The table below covers 9 crystals that contain oxygen. The mean nearest-neighbour distance, density and band gap in it were calculated with PBEsol+U, using SIESTA.

<table>
<tr><th>crystal</th><th>structure</th><th>mean nearest-neighbour distance (Å)</th><th>density (g/cm³)</th><th>band gap (eV)</th></tr>
<tr><td>MgSO4</td><td>Cmcm</td><td>1.5871</td><td>3.0</td><td>5.35</td></tr>
<tr><td>MgCrO4</td><td>Cmcm</td><td>1.7184</td><td>3.2</td><td>2.52</td></tr>
<tr><td>MgSeO4</td><td>Cmcm</td><td>1.7548</td><td>3.8</td><td>2.32</td></tr>
<tr><td>Nb2MoO8</td><td>Cmm2</td><td>1.8596</td><td>4.4</td><td>1.16</td></tr>
<tr><td>Nb2O5</td><td>C2/c</td><td>1.8716</td><td>5.3</td><td>2.45</td></tr>
<tr><td>ScAlCu2O4</td><td>P-3m1</td><td>1.8924</td><td>4.8</td><td>2.05</td></tr>
<tr><td>MgSnO3</td><td>P4mm</td><td>2.0292</td><td>4.6</td><td>1.14</td></tr>
<tr><td>NaCoO2</td><td>R-3m</td><td>2.0312</td><td>5.1</td><td>2.28</td></tr>
<tr><td>BiFeO3</td><td>R3c</td><td>2.0510</td><td>8.4</td><td>1.96</td></tr>
</table>

The band gap spans from 1.14 eV for MgSnO3 up to 5.35 eV for MgSO4. There's a tendency here in the other direction. Where the band gap is larger, the mean nearest-neighbour distance is usually smaller. Not every crystal fits, though. NaCoO2 has a band gap of 2.28 eV against 1.16 eV for Nb2MoO8, but its mean nearest-neighbour distance, at 2.0312 Å, is larger than the 1.8596 Å of Nb2MoO8.